**Table of maximum zone-centre phonon frequency without LO shift and formation energy for crystals that contain chlorine**

The values in the following table are maximum zone-centre phonon frequency without LO shift and formation energy for 20 crystals that contain chlorine, all computed with PBE in VASP 6.6.1.

| crystal | structure | max. phonon at Γ, no LO shift (cm⁻¹) | formation energy (eV/atom) |
|---|---|---|---|
| Cs2Cd2Br3Cl3 | P-6m2 | 226.9 | -1.4371 |
| Rb2TiCl6 | Fm-3m | 316.0 | -1.8478 |
| Li4AgCl5 | R-3m | 377.0 | -1.5524 |
| LiAuCl2 | P3m1 | 333.0 | -0.8624 |
| BaCNClO | P2_1/m | 2211.4 | -1.6223 |
| Ag4I3Cl | Pm-3m | 105.4 | -0.3061 |
| NaTlCl2 | R-3m | 161.3 | -1.4172 |
| Cu3Ag2BrCl4 | R3m | 244.5 | -0.4007 |
| Be2InN2Cl | P-6m2 | 752.8 | -0.3045 |
| Na2HCl | P4/mbm | 809.2 | -0.8579 |
| KLaCl4 | R-3m | 232.0 | -2.2930 |
| GaHgS2Cl | P2/m | 349.3 | -0.3185 |
| Pb2BrClF2 | P4mm | 267.7 | -1.7645 |
| RbBa2PCl2 | P-6m2 | 242.6 | -1.6892 |
| Na4I3Cl | Pm-3m | 139.6 | -1.4472 |
| Ni2PCl | P-4m2 | 470.7 | -0.2357 |
| BaCl2 | fluorite | 154.0 | -2.6199 |
| Li4BrCl3 | R-3m | 379.3 | -1.7791 |
| LiAgBrCl | P4/mmm | 151.7 | -1.0388 |
| SrHgPCl | Pmm2 | 338.0 | -0.9683 |

Of all entries, Ni2PCl shows the highest formation energy (-0.2357 eV/atom) and BaCl2 the lowest (-2.6199 eV/atom). There is no clear link between formation energy and maximum zone-centre phonon frequency without LO shift in this set.